### Density and elastic constant C13 of crystals that contain hafnium

Here we compare 13 crystals that contain hafnium by their density and elastic constant C13. All values come from calculations with SevenNet-l3i5 in SevenNet 0.13.0.

| crystal | structure | density (g/cm³) | C13 (GPa) |
|---|---|---|---|
| Hf4TiN5 | R-3m | 12.20 | 196 |
| ZrHfTaN3 | P3m1 | 11.81 | 215 |
| Hf3Mo3Si2C4 | P-3m1 | 9.69 | 165 |
| Hf2Ti2CN3 | R-3m | 9.65 | 168 |
| HfTiCN | P3m1 | 9.35 | 136 |
| HfSnPb2O6 | R3m | 9.26 | 69 |
| HfV2C3 | P-3m1 | 8.65 | 191 |
| BaSrHf2O6 | P4/mmm | 7.75 | 79 |
| HfZnIn2O6 | P-6m2 | 7.17 | 103 |
| Hf3Nb3Al6C10 | P-3m1 | 7.10 | 120 |
| HfVO4 | P-42_1m | 7.07 | 158 |
| BaSr2HfTi2O9 | P-3m1 | 6.15 | 99 |
| ZrHf2TiS8 | P-42m | 5.14 | 66 |

The density ranges from 5.14 g/cm³ for ZrHf2TiS8 to 12.20 g/cm³ for Hf4TiN5. As a rule, the density is higher where the elastic constant C13 is higher. The tendency does not hold for HfVO4 and HfSnPb2O6. Although HfVO4 has a higher elastic constant C13 (158 GPa against 69 GPa), its density is lower than that of HfSnPb2O6 (7.07 g/cm³ against 9.26 g/cm³). On average, the density is 10.75 g/cm³ for the 4 crystals that contain nitrogen and 7.55 g/cm³ for the rest.